For 8 films with (10-10) faces, the mean nearest-neighbour distance and surface energy were calculated with PET-OMat-S using UPET 0.3.1, and the results are collected below.

| crystal | crystal structure | film | mean nearest-neighbour distance (Å) | surface energy (J/m²) |
|---|---|---|---|---|
| Ni(10-10) | hcp | 4.3 Å | 2.41 | 2.05 |
| BN(10-10) | wurtzite | 19.9 Å | 1.54 | 2.07 |
| TiGaNi(10-10) | P-62m | 11.6 Å | 2.48 | 2.11 |
| MoC(10-10) | NiAs type | 10.0 Å | 2.14 | 2.13 |
| TiCrP(10-10) | P-62m | 22.0 Å | 2.40 | 2.36 |
| CdSe(10-10) | wurtzite | 15.2 Å | 2.65 | 0.24 |
| Tc(10-10) | hcp | 9.4 Å | 2.65 | 2.53 |
| Mn2P(10-10) | P-62m | 10.4 Å | 2.32 | 1.96 |

The values of mean nearest-neighbour distance scatter without a clear dependence on surface energy.